### Magnesium-doped crystals: computed substitution energy, density of states near the Fermi level and distance to the site's neighbours

The following table holds the substitution energy, density of states near the Fermi level and distance to the site's neighbours of 8 magnesium-doped crystals. All values come from calculations with PBE in VASP.

| crystal | crystal structure | defect | substitution energy (eV) | DOS within 0.4 eV of the Fermi level (states/eV per atom) | mean distance to neighbours (Å) |
|---|---|---|---|---|---|
| ScIr2 | cubic Laves | Mg-doped, cell of 24 atoms | 1.496 | 0.79 | 3.10 |
| RuBiO3 | R3c | Mg-doped, cell of 30 atoms | -2.874 | 0.69 | 2.21 |
| InAuSb2 | R3m | Mg-doped, cell of 28 atoms | 0.214 | 0.65 | 2.83 |
| Al2Ga2AsN3 | P3m1 | Mg-doped, cell of 32 atoms | -0.370 | 0.08 | 2.11 |
| CdPd5Se | P4/mmm | Mg-doped, cell of 28 atoms | -0.964 | 0.38 | 2.84 |
| Si5C | C2/m | Mg-doped, cell of 24 atoms | 1.380 | 0.16 | 2.63 |
| In3Sb2P | P3m1 | Mg-doped, cell of 24 atoms | -0.084 | 0.16 | 2.72 |
| Ba2TiNbO6 | P4/mmm | Mg-doped, cell of 40 atoms | 0.544 | 0.13 | 2.17 |

The largest value of the distance to the site's neighbours belongs to Mg-doped ScIr2 (3.10 Å) and the smallest to Mg-doped Al2Ga2AsN3 (2.11 Å). The table shows a tendency for the distance to the site's neighbours to increase with the density of states near the Fermi level. A case that does not fit is the comparison of Mg-doped RuBiO3 (density of states near the Fermi level 0.69 states/eV per atom, distance to the site's neighbours 2.21 Å) with Mg-doped CdPd5Se (density of states near the Fermi level 0.38 states/eV per atom, distance to the site's neighbours 2.84 Å), where the higher density of states near the Fermi level is accompanied by a smaller distance to the site's neighbours. The defect energies refer to neutral defects, with atoms exchanged with the pure elements.